We report the maximum atomic spin moment and gap between filled and empty levels of 10 point defects in crystals that contain hafnium, calculated at the PBE level with SIESTA.

| crystal | crystal structure | defect | max. spin moment of an atom (μB) | gap between filled and empty levels (eV) |
|---|---|---|---|---|
| ZrHfGe2O8 | I-4 | In-doped, cell of 24 atoms | 0.1 | 0.00 |
| Zr3HfO8 | I-42m | Y-doped, cell of 24 atoms | 0.1 | 0.00 |
| HfZn2SnO6 | R3 | Zn vacancy (site 2 of 2), cell of 39 atoms | 0.2 | 0.09 |
| ZrHfO4 | P2_1/m | Li interstitial, cell of 25 atoms | 0.3 | 0.04 |
| HfO2 | P2_1/c | La-doped, cell of 24 atoms | 0.4 | 0.00 |
| HfTiS4 | – | Ti vacancy, sheet, cell of 35 atoms | 0.4 | 0.00 |
| ZrHfTi2Se8 | Pm | Se vacancy (site 4 of 8), cell of 23 atoms | 0.6 | 0.00 |
| Hf3Si3N8 | R3 | 12.5% C | 0.7 | 0.45 |
| HfGeO4 | I4_1/a | Nb-doped, cell of 24 atoms | 0.8 | 0.66 |
| ZrHfSiGeO8 | I-4 | Nb-doped, cell of 48 atoms | 0.8 | 1.02 |

On the whole, the data show a positive tendency, with a larger maximum atomic spin moment mostly found alongside a larger gap between filled and empty levels. The Zn vacancy in HfZn2SnO6 and the Se vacancy in ZrHfTi2Se8 run counter to this tendency. The gap between filled and empty levels of the Zn vacancy in HfZn2SnO6 (0.09 eV) exceeds that of the Se vacancy in ZrHfTi2Se8 (0.00 eV), whereas the maximum atomic spin moment of the Zn vacancy in HfZn2SnO6 (0.2 μB) is smaller than that of the Se vacancy in ZrHfTi2Se8 (0.6 μB). Averaged over the 3 crystals that contain germanium, the gap between filled and empty levels is 0.56 eV. For the other crystals the mean is 0.08 eV.